Calculated band gap, ionisation energy and electron affinity for sheets that contain bromine

The band gap, ionisation energy and electron affinity tabulated here were calculated for 13 sheets that contain bromine. The calculations used HSE06@PBE and were run in GPAW 26.7.0. Note on method: the structures were relaxed with r2SCAN+D3(BJ) ahead of, and independently of, the calculations reported here.

| crystal | form | band gap (eV) | ionisation energy (eV) | electron affinity (eV) |
|---|---|---|---|---|
| CdGeBr6 | 2 layers | 2.5 | 7.717 | 5.2 |
| BiBrO | 2 layers | 3.1 | 7.762 | 4.6 |
| Bi2BrClO2 | 2 layers | 3.3 | 7.885 | 4.6 |
| InBr3 | 2 layers | 3.9 | 8.062 | 4.1 |
| BiBr3 | 2 layers | 3.7 | 7.633 | 4.0 |
| ZrBrN | single layer | 3.1 | 7.053 | 3.9 |
| Cd3Br4Cl2 | 2 layers | 4.3 | 8.125 | 3.8 |
| MoTe4Br | 2 layers | 1.4 | 5.148 | 3.8 |
| Nb2SeS3Br4 | single layer | 2.3 | 5.903 | 3.6 |
| IrBr3 | single layer | 3.1 | 6.594 | 3.5 |
| NbS2Br2 | 2 layers | 2.5 | 5.887 | 3.4 |
| AuBr | single layer | 2.9 | 5.813 | 2.9 |
| Mg4I5Br3 | single layer | 4.7 | 7.046 | 2.3 |

Crystals with a larger electron affinity tend, on the whole, to have a higher ionisation energy as well. An exception is MoTe4Br compared with Mg4I5Br3: although the electron affinity of MoTe4Br is larger (3.8 eV against 2.3 eV), its ionisation energy is lower (5.148 eV against 7.046 eV). Likewise, CdGeBr6 has a larger electron affinity than Cd3Br4Cl2 (5.2 eV and 3.8 eV respectively), whereas its ionisation energy, at 7.717 eV, is lower than that of Cd3Br4Cl2, at 8.125 eV. The largest electron affinity in the table belongs to CdGeBr6 (5.2 eV). The smallest electron affinity belongs to Mg4I5Br3 (2.3 eV). If the table is divided according to whether the crystals contain bismuth, the 3 that do have a mean electron affinity of 4.4 eV and the rest 3.6 eV.